With PBE in CP2K, the volume per atom, lattice parameter c and density of states near the Fermi level were calculated for 11 crystals of space group R3 that contain nickel. The table collects the results.

| crystal | volume per atom (Å³) | c (Å) | DOS within 0.2 eV of the Fermi level (states/eV per atom) |
|---|---|---|---|
| CoNi3Sn4 | 16.9 | 8.8876 | 0.7 |
| NiPt3Si4 | 14.5 | 8.2787 | 0.3 |
| NiPd3Si4 | 13.9 | 8.1509 | 0.4 |
| CoNi3Ge4 | 13.3 | 8.2022 | 0.6 |
| NiIr3Si4 | 13.1 | 8.1788 | 0.3 |
| Al4Ni3Pt | 13.1 | 8.1888 | 0.3 |
| Ni3PtSi4 | 12.5 | 8.0010 | 0.4 |
| Al4CoNi3 | 12.3 | 7.9823 | 0.7 |
| Ni4Si3Ge | 12.0 | 8.0314 | 0.4 |
| CoNi3Si4 | 11.3 | 7.7350 | 0.3 |
| Co3NiSi4 | 11.0 | 7.7301 | 0.4 |

Sorting by lattice parameter c brings out a trend: the volume per atom is mostly larger where the lattice parameter c is larger, even if not in every case. Against this tendency, Al4Ni3Pt has a larger lattice parameter c than NiPd3Si4 (8.1888 Å against 8.1509 Å) but a smaller volume per atom (13.1 Å³ against 13.9 Å³). Along CoNi3Si4 7.7350 Å, CoNi3Ge4 8.2022 Å, CoNi3Sn4 8.8876 Å, where one element moves down its group of the periodic table, the lattice parameter c goes up at every step. For the crystals that contain silicon, 7 in number, the mean lattice parameter c is 8.0151 Å. The rest come to 8.3152 Å.